Calculations with PBE in SIESTA 5.4.2 gave the minimum direct gap, volume per atom and elastic constant C44 of 12 crystals that contain nitrogen, which are listed here.

```
crystal  structure  minimum direct gap (eV)  volume per atom (Å³)  C44 (GPa)
YScN2         P3m1                    2.088                15.675     102.58
AlIn3N4       P3m1                    0.186                14.994      49.17
YInN2         R-3m                    1.577                14.012      59.97
YIn2N3       P-3m1                    0.689                13.802      70.32
LiRuN       P6_3mc                    0.962                12.828      19.93
GaN           R-3m                    1.219                12.529      58.24
GaAlN2       P-4m2                    2.705                11.272     154.14
ZnSiN2        P3m1                    0.681                10.793      63.38
ScAlN2      P4/mmm                    0.719                10.220     200.34
MgGeN2        R-3m                    2.386                 9.980     125.17
B2PN          P3m1                    0.889                 8.962     162.97
B2PN           R3m                    1.362                 8.932     176.17
```

In most cases, a higher elastic constant C44 goes with a smaller volume per atom. The tendency does not hold for YScN2 and LiRuN. The elastic constant C44 of YScN2 is higher, 102.58 GPa against 19.93 GPa, but its volume per atom, 15.675 Å³, is larger than that of LiRuN, 12.828 Å³.